Values of effective hole mass and mean nearest-neighbour distance for 11 crystals that contain yttrium. They were calculated in CP2K 2026.2 with optB88-vdW. These calculations do not show whether all of these crystals can be made. Some exist only on paper.

| crystal | hole mass (mₑ) | mean nearest-neighbour distance (Å) |
|---|---|---|
| CaYScTe2Se2 (P2/m) | 0.3 | 2.8205 |
| YSc2AlN4 (Pmmm) | 0.4 | 2.1861 |
| YScAlN3 (Imm2) | 0.4 | 2.1655 |
| YScAl2N4 (P2/m) | 0.5 | 2.1566 |
| Y2CdS4 (spinel) | 0.5 | 2.6361 |
| CsYS2 (R-3m) | 0.6 | 2.9429 |
| YScGaN3 (Imm2) | 0.6 | 2.2167 |
| YPS4 (I-4) | 0.7 | 2.1800 |
| YAgI2F2 (R3m) | 0.7 | 2.5340 |
| LiYI2F2 (R3m) | 0.8 | 2.4688 |
| YGaN2 (P-4m2) | 1.5 | 2.0967 |

The mean nearest-neighbour distance does not follow the effective hole mass in any clear way in these data. Split the table by whether the crystals contain scandium. The 5 that do have a mean effective hole mass of 0.4 mₑ. The others average 0.8 mₑ. For effective hole mass, the top value is 1.5 mₑ, for YGaN2. The bottom value is 0.3 mₑ, for CaYScTe2Se2.